## Calculated formation energies of crystals that contain barium

We calculate the formation energies of 8 crystals that contain barium with PBE, using GPAW 26.7.0, and collect the results in the table below. The mean atomic mass is not a result of the calculations. It follows directly from the formula.

| crystal | structure | formation energy (eV/atom) | mean atomic mass (u) |
|---|---|---|---|
| Ba2SrHf2TiO9 | Cmmm | -3.22 | 60.74 |
| BaSrCl4 | Pmmn | -2.58 | 61.12 |
| BaRu2PbO6 | Imm2 | -1.32 | 64.27 |
| Cs2BaHfS4 | P-3m1 | -1.29 | 88.73 |
| BaSb2 | P2_1/m | -0.73 | 126.95 |
| BaYAs | I4/mmm | -0.68 | 100.39 |
| Ba5Ge3H | I4/mcm | -0.51 | 100.62 |
| Ba5Si3 | I4/mcm | -0.34 | 96.36 |

The formation energy ranges from -3.22 eV/atom for Ba2SrHf2TiO9 up to -0.34 eV/atom for Ba5Si3. You can see a tendency for the formation energy to be higher where the mean atomic mass is higher. The tendency breaks for BaSb2 and Ba5Si3. With 126.95 u against 96.36 u, the mean atomic mass of BaSb2 is higher, yet its formation energy (-0.73 eV/atom) is lower than that of Ba5Si3 (-0.34 eV/atom).